## Crystals that contain platinum compared by densities of states near the Fermi level

The table below lists the densities of states near the Fermi level of 13 crystals that contain platinum, as calculated with WC in FLEUR. The geometries were not relaxed with the method used here but beforehand with r2SCAN. Unlike the other columns, the mean atomic mass was not calculated but taken from the formula.

| crystal | structure | DOS within 0.2 eV of the Fermi level (states/eV per atom) | mean atomic mass (u) |
|---|---|---|---|
| Ni2Pd3PtSi3 | Amm2 | 0.242 | 79.6 |
| NiPtSiGe | Pmn2_1 | 0.300 | 88.6 |
| Fe3Ni3Pt2 | P-4m2 | 0.970 | 91.7 |
| CoNiPt2Si2 | R3m | 0.662 | 94.0 |
| GaFe2Pt | F-43m | 0.494 | 94.1 |
| Al3Pt2 | P-3m1 | 0.174 | 94.2 |
| PdPtSiGe | Pm | 0.263 | 100.6 |
| FeNiPdPt | P2/m | 0.989 | 104.0 |
| MgPt | P2_13 | 0.405 | 109.7 |
| PtIrSiGe | Pm | 0.154 | 122.0 |
| VPt | Pmma | 0.990 | 123.0 |
| Fe2PtPb | F-43m | 0.563 | 128.5 |
| Pt2Si | P6_3/mmc | 0.375 | 139.4 |

The highest density of states near the Fermi level in the table belongs to VPt, at 0.990 states/eV per atom, and the lowest to PtIrSiGe, at 0.154 states/eV per atom. Ordering the crystals by mean atomic mass does not bring any evident order to their density of states near the Fermi level. With a mean atomic mass of 122.0 u, PtIrSiGe is very close to VPt, at 123.0 u. The density of states near the Fermi level is another matter: 0.154 states/eV per atom for PtIrSiGe, 0.990 states/eV per atom for VPt.